For 9 crystals of space group P4mm, the Fermi velocity and density of states near the Fermi level given below were computed with Quantum ESPRESSO 7.5 at the LDA level. The crystal structures entering these calculations had been optimized with r2SCAN. Unlike the other columns, the mean atomic mass is determined by the formula alone and not by the calculations. It should be borne in mind that such calculations do not indicate whether every crystal listed can be made. Some are known only on paper.

| crystal | mean atomic mass (u) | mean Fermi velocity (×10⁵ m/s) | DOS within 0.2 eV of the Fermi level (states/eV per atom) |
|---|---|---|---|
| TiIrRuW | 131 | 2.80 | 0.981 |
| TiAgRuW | 110 | 3.31 | 0.583 |
| TaAlRhRu | 103 | 4.32 | 0.602 |
| TiCuRuW | 99 | 3.65 | 0.486 |
| TaAlNiRu | 92 | 3.43 | 0.832 |
| NbAlRhRu | 81 | 4.05 | 0.657 |
| NiPtSi2 | 77 | 5.59 | 0.268 |
| NbAlNiRu | 70 | 3.24 | 0.882 |
| TiAlNiRu | 59 | 3.51 | 0.397 |

- The highest Fermi velocity in the table, 5.59 ×10⁵ m/s, belongs to NiPtSi2, and the lowest, 2.80 ×10⁵ m/s, to TiIrRuW.
- In general, the density of states near the Fermi level is lower where the Fermi velocity is higher, although the relation is not strict.
- One departure from the trend concerns TaAlRhRu and TiAlNiRu: the Fermi velocity of TaAlRhRu is higher (4.32 ×10⁵ m/s versus 3.51 ×10⁵ m/s), yet its density of states near the Fermi level (0.602 states/eV per atom) is higher than that of TiAlNiRu (0.397 states/eV per atom).
- A comparable exception arises for NbAlRhRu and TiAgRuW. The higher Fermi velocity belongs to NbAlRhRu (4.05 ×10⁵ m/s, compared with 3.31 ×10⁵ m/s for TiAgRuW), but the density of states near the Fermi level of NbAlRhRu, 0.657 states/eV per atom, is higher than that of TiAgRuW, 0.583 states/eV per atom.